### Comparison of lead-doped crystals that contain silicon by change in volume per atom, substitution energy and distance to the site's neighbours

All values below come from PET-MAD-S 1.6 calculations in UPET and give the change in volume per atom, substitution energy and distance to the site's neighbours of 8 lead-doped crystals that contain silicon.

```
crystal     crystal structure                                                                defect  change in volume (%)  substitution energy (eV)  mean distance to neighbours (Å)
TlPt5Si                P4/mmm  Pb-doped, +2.25% biaxial strain in the (001) plane, cell of 28 atoms                 0.315                    -0.227                             2.92
Y5Si3                P6_3/mcm                                            Pb-doped, cell of 32 atoms                 1.520                     0.324                             3.30
Si2GeSn                 P-6m2                                            Pb-doped, cell of 32 atoms                 0.601                     0.623                             2.64
NbSiAs                 P4/nmm                                            Pb-doped, cell of 24 atoms                 2.335                     1.795                             2.94
Li2CdSiGe2                R3m                                            Pb-doped, cell of 24 atoms                 6.160                     2.205                             3.10
SiSnC2                    R3m                                            Pb-doped, cell of 28 atoms                 3.637                     2.948                             2.30
Ta2Si                  I4/mcm                                            Pb-doped, cell of 24 atoms                 1.594                     3.873                             3.07
HfTi2TaSi8                 Pm                                            Pb-doped, cell of 24 atoms                 6.128                     6.053                             2.88
```

- At the top in change in volume per atom stands Pb-doped Li2CdSiGe2 with 6.160 %, at the bottom Pb-doped TlPt5Si with 0.315 %.
- As a rule, where the change in volume per atom is larger, the substitution energy is higher too.
- Exceptions exist, among them Pb-doped Li2CdSiGe2 and Pb-doped Ta2Si. The change in volume per atom of Pb-doped Li2CdSiGe2 is larger (6.160 % versus 1.594 %), while its substitution energy is lower (2.205 eV versus 3.873 eV).
- With almost equal changes in volume per atom (6.160 % and 6.128 %), Pb-doped Li2CdSiGe2 and Pb-doped HfTi2TaSi8 still differ clearly in substitution energy: 2.205 eV against 6.053 eV.

The defects are neutral. Their energies refer to atoms exchanged with the pure elements.